The following table covers 9 crystals of space group F-43m that contain oxygen. The bulk modulus, band gap and lattice parameter a given there were calculated in VASP 6.6.1 with PBEsol.

```
crystal     bulk modulus (GPa)  band gap (eV)    a (Å)
MgAl4PbO8                170.9          1.962   8.4383
Sc4ZnCdO8                156.5          2.983   8.8511
ZnWO4                     67.2          5.080   8.5335
SiCO4                    184.4          5.847   6.8477
BaCaAlRuO6               176.2          0.000   7.7118
SiPb6O8                   36.2          2.105  10.5740
Mg4SiPbO8                148.3          1.719   8.4469
BeWO4                     86.6          4.632   7.8358
ZnAl4CdO8                194.2          3.197   8.2557
```

Across these crystals, the lattice parameter a and the band gap vary without any clear relation to each other. BaCaAlRuO6 and BeWO4 have nearly the same lattice parameter a (7.7118 Å and 7.8358 Å) but clearly different values of band gap (0.000 eV and 4.632 eV).

I would add that PBEsol tends to give band gaps smaller than those measured.